### Crystals of space group Cm: effective hole mass, volume per atom and band gap

Below are 10 crystals of space group Cm with their effective hole mass, volume per atom and band gap. The values come from calculations with LDA, run in SIESTA 5.4.2.

```
crystal        hole mass (mₑ)  volume per atom (Å³)  band gap (eV)
Rb3Ge3I6BrCl2             0.1                  34.4           0.35
AlGa4Sb2AsP2              0.1                  23.4           0.50
Ga3In3Se4S2               0.2                  24.8           0.51
ZnHgS2                    0.2                  21.7           0.59
ZnPb3Se2S2                0.6                  30.2           0.65
Al3Se2S                   0.4                  23.1           1.08
TaNb3N4O4                 1.1                  13.2           1.70
Ta3NbN4O4                 1.0                  13.1           1.93
Ti4Pb2ClO9F               3.3                  13.1           2.16
Sc2TaNbO8                 6.9                  13.3           3.23
```

The mean volume per atom is 13.2 Å³ for the crystals that contain oxygen. There are 4 of them. The mean for all other crystals is 26.3 Å³. Crystals with a larger band gap mostly have a smaller volume per atom. One exception is ZnPb3Se2S2. It has a larger band gap than AlGa4Sb2AsP2 (0.65 eV against 0.50 eV), but a larger volume per atom (30.2 Å³ against 23.4 Å³). Sc2TaNbO8 and Ta3NbN4O4 are another exception. Sc2TaNbO8 has the larger band gap (3.23 eV against 1.93 eV), but its volume per atom is larger: 13.3 Å³ against 13.1 Å³.

LDA usually gives volumes slightly smaller than measured. So its densities are slightly too high.